I calculated the volumes per atom of 16 crystals that contain hafnium with PBE in VASP, and the results are in the table below. The mean atomic mass column does not come from the calculations but from the chemical formula.

```
crystal	mean atomic mass (u)	volume per atom (Å³)
Hf3TiN4 (P-6m2)	80	11.20
Hf3B5 (Im-3m)	74	12.00
HfO2 (rutile)	70	12.67
HfF2 (fluorite)	72	12.82
HfB2 (fluorite)	67	13.39
HfB (P-3m1)	95	14.12
Hf3H4 (P4/mmm)	77	14.75
HfOs3 (Cu3Au type)	187	15.69
Hf3Si2O (P-6m2)	101	16.55
Hf4F3 (P-3m1)	110	17.16
Hf3NbO (P4/mmm)	129	17.25
Hf3SnS4 (P4/mmm)	98	18.41
Hf3Ti (Cu3Au type)	146	21.20
Hf3Ti (P6_3/mmc)	146	21.23
HfBr (rock salt)	129	21.61
Hf3Ge (P6_3/mmc)	152	31.17
```

Crystals with a larger volume per atom mostly have a higher mean atomic mass as well. This does not hold for HfBr and HfOs3. Although HfBr has a larger volume per atom, 21.61 Å³ against 15.69 Å³, its mean atomic mass of 129 u is lower than the 187 u of HfOs3. The volume per atom ranges from 11.20 Å³ for Hf3TiN4 to 31.17 Å³ for Hf3Ge.